# Results for crystals that contain palladium: densities

We ran revPBE calculations in VASP 6.6.1 for 8 crystals that contain palladium, and the table shows the resulting densities. Keep in mind that the mean atomic mass comes from the chemical formula, not from the calculations.

```
crystal	structure	density (g/cm³)	mean atomic mass (u)
InPd	CsCl type	9.97	110.62
LuPd3	Cu3Au type	11.74	123.56
Pd3B	Cu3Au type	10.07	82.52
TiPd	P4/mmm	8.07	77.14
NiPdIrWMo	P-3m1	14.26	127.42
PdTe2	CdI2 type	7.73	120.54
InPd	rock salt	8.63	110.62
PdPt	R-3m	16.02	150.75
```

Crystals with a higher mean atomic mass tend to have a higher density as well, though not in every case. One exception is PdTe2. Its mean atomic mass is higher than that of Pd3B (120.54 u against 82.52 u), yet its density is lower (7.73 g/cm³ against 10.07 g/cm³). Although its atoms are heavier, PdTe2 is the less dense of the two because they take up more room, 25.88 Å³ per atom against 13.60 Å³ for Pd3B. Among the crystals in the table, PdPt has the highest density at 16.02 g/cm³, and PdTe2 has the lowest at 7.73 g/cm³. With revPBE, calculated volumes are usually a bit larger than measured ones, and densities a bit smaller as a result.